## Films that contain nickel: work function and maximum atomic spin moment

The table below lists work function and maximum atomic spin moment for 8 films that contain nickel. These are calculated values, obtained with vdW-DF2 using SIESTA. The atomic positions and cell shapes were taken from a prior PBEsol relaxation.

<table>
<tr><th>crystal</th><th>crystal structure</th><th>film</th><th>work function (eV)</th><th>max. spin moment of an atom (μB)</th></tr>
<tr><td>Fe2CoNi(110)</td><td>Pmmm</td><td>6.1 Å</td><td>4.8</td><td>2.8</td></tr>
<tr><td>CoNiPd(11-20)</td><td>P3m1</td><td>6.5 Å</td><td>4.5</td><td>2.0</td></tr>
<tr><td>MnNi(110)</td><td>CsCl type</td><td>4.1 Å</td><td>4.3</td><td>3.8</td></tr>
<tr><td>Co4Ni(100)</td><td>C2/m</td><td>7.1 Å</td><td>4.5</td><td>1.8</td></tr>
<tr><td>Fe3Ni2(0001)</td><td>R-3m</td><td>12.1 Å</td><td>3.7</td><td>3.1</td></tr>
<tr><td>NiPd(10-10)</td><td>R-3m</td><td>4.6 Å</td><td>5.1</td><td>0.9</td></tr>
<tr><td>Co3Ni2Ru(11-20)</td><td>P3m1</td><td>7.6 Å</td><td>4.3</td><td>1.9</td></tr>
<tr><td>Co2Ni(0001)</td><td>CdI2 type</td><td>12.0 Å</td><td>5.1</td><td>1.7</td></tr>
</table>

Crystals with a larger work function tend to have a smaller maximum atomic spin moment, though this is a tendency rather than a strict rule. The trend does not hold everywhere. Fe2CoNi(110) has a larger work function than Co3Ni2Ru(11-20) (4.8 eV vs. 4.3 eV), and still its maximum atomic spin moment (2.8 μB) is larger than that of Co3Ni2Ru(11-20) (1.9 μB). MnNi(110) has the largest maximum atomic spin moment, at 3.8 μB, while NiPd(10-10) has the smallest, at 0.9 μB.